The table lists the formation energy, maximum zone-centre phonon frequency without LO shift, product of resistivity and mean free path and Drude plasma energy of 9 crystals of three elements, calculated with PBEsol in the unnamed plane-wave code.

```
crystal,structure,formation energy (eV/atom),"max. phonon at Γ, no LO shift (cm⁻¹)",resistivity × mean free path (×10⁻¹⁶ Ω m²),Drude plasma energy (eV)
Zr2RuN3,P-3m1,-1.1961,588.59,12.44,4.9
TaVGe,P4/nmm,-0.4219,335.56,13.24,4.0
AlGa2Co2,P-3m1,-0.3510,380.15,8.32,4.8
ZrTaAl2,P4/mmm,-0.3174,312.43,11.14,5.3
LiGaSb,P6_3/mmc,-0.2639,317.59,17.87,5.4
In2CuAu,P-3m1,-0.1153,208.66,8.45,8.1
TaWGe,P4/nmm,-0.0743,259.36,11.98,4.3
CuIrMo2,Pmm2,-0.0603,253.70,8.99,5.2
In2AuSn,P-6m2,-0.0452,138.83,9.62,8.1
```

Most crystals with a higher maximum zone-centre phonon frequency without LO shift show a lower formation energy, although the pattern is not strict. The tendency does not hold for AlGa2Co2 and TaVGe. With 380.15 cm⁻¹ against 335.56 cm⁻¹, AlGa2Co2 leads in maximum zone-centre phonon frequency without LO shift, while its formation energy of -0.3510 eV/atom is higher than the -0.4219 eV/atom of TaVGe.